We report calculated density and effective electron mass for 12 crystals that contain tin. Calculations used PBE in VASP 6.6.1.

| crystal | structure | density (g/cm³) | electron mass (mₑ) |
|---|---|---|---|
| CaCdSn6S8 | P-42m | 3.5 | 0.54 |
| Cs2SnI3Cl3 | Fmm2 | 3.8 | 0.42 |
| CaSnO3 | R-3 | 5.0 | 0.38 |
| Si2GeSnO8 | P2/m | 5.5 | 0.28 |
| Hf2Si4GeSnO16 | P-4m2 | 5.9 | 0.46 |
| Sr4Zr2SnPbO12 | P4/m | 6.1 | 0.38 |
| Ge2SnN4 | R3m | 6.6 | 0.12 |
| SrZrSnPbO6 | Pm | 6.9 | 0.44 |
| HfTiSn2O6 | Fm-3m | 7.1 | 0.25 |
| Hf4SiGeSn2O16 | P-4m2 | 7.3 | 0.47 |
| Hf2GeSnO8 | I-4m2 | 7.4 | 0.41 |
| ZrHfSn2Pb4O12 | Amm2 | 8.7 | 0.44 |

The density of ZrHfSn2Pb4O12, 8.7 g/cm³, is the maximum of the set. The minimum, 3.5 g/cm³, belongs to CaCdSn6S8. No clear relation between density and effective electron mass is apparent in this set.